We collect here the Poisson's ratio, minimum optical phonon frequency, transverse speed of sound and Young's modulus of 10 crystals that contain nitrogen. Each value was computed with SevenNet-l3i5+D3(BJ) using SevenNet.

```
crystal	structure	Poisson's ratio	min. optical phonon at Γ (cm⁻¹)	transverse speed of sound (km/s)	Young's modulus (GPa)
Y3AlGa2N6	Cm	0.3664	85.3	2.8	106.52
NaN3	R-3m	0.3957	145.7	2.0	20.10
Ga3In2N5	R3m	0.3118	58.9	3.2	173.36
AlNO4	P3_221	0.2866	81.7	3.6	94.36
HfSi4GeN8	Pm	0.3764	58.5	3.2	136.21
Sc4AlN5	R-3m	0.2500	120.3	5.4	318.49
YSc4N5	R-3m	0.2112	114.3	5.4	332.98
YSc2In3N6	C2/m	0.2882	109.8	3.7	229.36
Be2InN2Cl	P-6m2	0.3262	84.3	3.9	199.13
YAlN2	P3m1	0.3664	162.7	3.1	110.85
```

Averaged over the 3 crystals that contain scandium, the transverse speed of sound is 4.8 km/s. For the rest of the table the mean is 3.1 km/s. In most cases, a higher Young's modulus goes with a higher transverse speed of sound. The trend does not hold for YAlN2 relative to AlNO4. The Young's modulus is higher for YAlN2 (110.85 GPa) than for AlNO4 (94.36 GPa). The transverse speed of sound of YAlN2 (3.1 km/s) is nonetheless lower than that of AlNO4 (3.6 km/s).